We calculated the volume per atom and elastic constant C44 of 12 crystals of space group P3m1 with optB88-vdW, using CP2K, and collect the results in the table below. Unlike the other columns, the mean atomic mass does not result from the calculations and is obtained from the formula alone.

```
crystal    mean atomic mass (u)  volume per atom (Å³)  C44 (GPa)
TiSeS                     52.97                20.979         12
BaZrS3                    64.95                25.946         37
ZrHfCN                    73.93                12.304        114
SnSeS                     76.58                25.490         10
WSnSe2S2                  87.44                22.712         11
GeIBr                     93.14                33.473          7
Pt4Se5S3                 105.95                20.802         23
CdIBr                    106.40                33.345          6
SnIBr                    108.50                38.719          8
TaVMo                    109.28                15.828         79
BaIBr                    114.71                45.709          6
NbWTe2Se2                114.98                25.084          7
```

The mean elastic constant C44 is 7 GPa among the 4 crystals that contain bromine and 37 GPa among the remaining ones. In general, the elastic constant C44 decreases as the volume per atom increases, so that a larger volume per atom mostly goes with a lower elastic constant C44. For BaZrS3 and WSnSe2S2 the trend is reversed: BaZrS3 has the larger volume per atom of the two (25.946 Å³ against 22.712 Å³), while its elastic constant C44 is higher (37 GPa against 11 GPa). The same kind of exception also holds for SnIBr and CdIBr, where the volume per atom of SnIBr (38.719 Å³) is larger than that of CdIBr (33.345 Å³), although the elastic constant C44 of SnIBr (8 GPa) is higher than the 6 GPa of CdIBr.